I calculated the change in volume per atom, density of states near the Fermi level and distance to the site's neighbours of 15 point defects in crystals that contain germanium with r2SCAN in VASP and list the results in the table below.

```
crystal	crystal structure	defect	change in volume (%)	DOS within 0.4 eV of the Fermi level (states/eV per atom)	mean distance to neighbours (Å)
Si4Ge3C	R3m	25% In	6.821	0.155	2.6333
Si3Ge4C	Pm	25% Sb	6.777	0.208	2.6051
SiGe2C	R3m	14.3% S	5.143	0.171	2.2042
Ge	diamond	12.5% As	3.148	0.300	2.5233
YAl2Ge2	P-3m1	Sb-doped, cell of 30 atoms	2.287	0.310	2.7237
Hf2Ge	I4/mcm	25% Zr	1.214	0.398	3.2114
Co3Pt5Si7Ge	Pm	14.3% Al	1.017	0.215	2.5577
Si7Ge	R-3m	Al-doped, cell of 32 atoms	0.847	0.452	2.5538
Pt8Si3Ge	C2/m	16.7% Ga	0.393	0.275	2.5257
PdPtGe	Pm	11.1% Zn	0.199	0.187	2.7897
NbGeC2	P3m1	25% Ta	-0.076	0.291	2.0644
Ge5Sn	I-4m2	In-doped, cell of 30 atoms	-0.133	0.127	2.5908
Ge3Sn	R3m	14.3% In	-0.149	0.139	2.5934
Hf3Ge2	P4/mbm	Mo-doped, cell of 30 atoms	-1.323	0.529	2.7383
Hf5Ge3	P6_3/mcm	10% Ti	-1.755	0.473	2.7577
```

- Mo-doped Hf3Ge2 shows the highest density of states near the Fermi level in the table, 0.529 states/eV per atom, while In-doped Ge5Sn shows the lowest, 0.127 states/eV per atom.
- Sorting the crystals by distance to the site's neighbours reveals no clear pattern in the density of states near the Fermi level.
- Averaged over the 3 crystals that contain hafnium, the density of states near the Fermi level is 0.467 states/eV per atom. The remaining crystals average 0.236 states/eV per atom.
- A nearly identical distance to the site's neighbours (2.7897 Å for PdPtGe with 11.1% Zn, 2.7577 Å for Hf5Ge3 with 10% Ti) does not imply a similar density of states near the Fermi level: the values are 0.187 states/eV per atom and 0.473 states/eV per atom.